We calculated the shear modulus, lattice parameter a and transverse speed of sound of 9 crystals of space group Pmm2 that contain arsenic with SevenNet-0, using SevenNet, and list them in the following table.

```
crystal	shear modulus (GPa)	a (Å)	transverse speed of sound (km/s)
GaAl3As4	32.36	4.06	2.857
CaMgAsCl	15.40	4.31	2.315
CaMgAsBr	10.26	4.46	1.925
GaB3As4	43.58	3.50	2.877
GaIn3As4	19.37	4.29	1.917
In2AsP	22.42	4.28	2.118
Al5BAs6	33.80	3.92	2.990
Ta3Nb3As2P4	61.13	3.40	2.599
Al5InAs6	29.46	4.09	2.726
```

CaMgAsBr sits at the bottom of the shear modulus range with 10.26 GPa, and Ta3Nb3As2P4 at the top with 61.13 GPa. Ordered by shear modulus, the crystals appear in exactly the reverse sequence of the order by lattice parameter a.